### Results for crystals that contain bromine: band gap and effective electron mass

This table holds calculated band gap and effective electron mass for 6 crystals that contain bromine. The calculations were done in FLEUR MaX-R8.1 at the PBE level. All structures come from a preceding relaxation carried out with r2SCAN.

\begin{tabular}{lrr}
\hline
crystal & band gap (eV) & electron mass (mₑ) \\
\hline
LiBr (rock salt) & 5.0 & 0.35 \\
RbBr (rock salt) & 4.3 & 0.38 \\
KBr (rock salt) & 4.4 & 0.38 \\
KAgBr2 (P-3m1) & 2.3 & 0.30 \\
NaBr (rock salt) & 4.2 & 0.32 \\
CsCdBr3 (cubic perovskite) & 0.8 & 0.15 \\
\hline
\end{tabular}

The largest band gap in the table belongs to LiBr, at 5.0 eV. The smallest belongs to CsCdBr3, at 0.8 eV. There is a tendency for the effective electron mass to be larger when the band gap is larger. Compare LiBr with RbBr. The band gap of LiBr is larger (5.0 eV against 4.3 eV), while its effective electron mass is smaller (0.35 mₑ against 0.38 mₑ), contrary to the tendency. Going down a group in the series LiBr 5.0 eV, NaBr 4.2 eV, KBr 4.4 eV, RbBr 4.3 eV, the band gap does not change in one direction throughout.